The table lists density, Young's modulus, elastic constant C12 and elastic constant C33 for 11 crystals that contain carbon, calculated with MACE-MPA-0 in MACE.

| crystal | structure | density (g/cm³) | Young's modulus (GPa) | C12 (GPa) | C33 (GPa) |
|---|---|---|---|---|---|
| TaVMoC3 | P3m1 | 9.78 | 420.53 | 220 | 544.2 |
| Ta3CrC2 | P6_3/mmc | 13.17 | 256.84 | 219 | 355.7 |
| TiTaMoC3 | P3m1 | 9.43 | 479.86 | 182 | 555.4 |
| HfCrC2 | P4/mmm | 9.93 | 372.69 | 160 | 497.9 |
| TiTaSiC | P4/mmm | 8.20 | 249.38 | 156 | 493.2 |
| Zr2Hf2CN3 | P-3m1 | 10.05 | 353.54 | 151 | 503.2 |
| Si7GeC8 | P3m1 | 3.51 | 371.24 | 131 | 518.6 |
| TiNbSiC | R3m | 5.48 | 178.05 | 126 | 226.4 |
| NiP4C3 | I-42m | 3.99 | 76.91 | 103 | 148.8 |
| Al2CS | P3m1 | 2.60 | 142.27 | 96 | 185.6 |
| Si6GeSn2C7 | P3m1 | 4.45 | 154.55 | 80 | 153.8 |

Of all entries, Ta3CrC2 has the highest density at 13.17 g/cm³, while Al2CS has the lowest at 2.60 g/cm³. Where the density is higher, the elastic constant C12 is higher in most cases. Zr2Hf2CN3 and TiTaMoC3 run against this: Zr2Hf2CN3 has the higher density (10.05 g/cm³ against 9.43 g/cm³), yet its elastic constant C12 is lower, 151 GPa against 182 GPa. Crystals that contain tantalum, 4 in all, show a mean density of 10.14 g/cm³. For the others the mean is 5.72 g/cm³.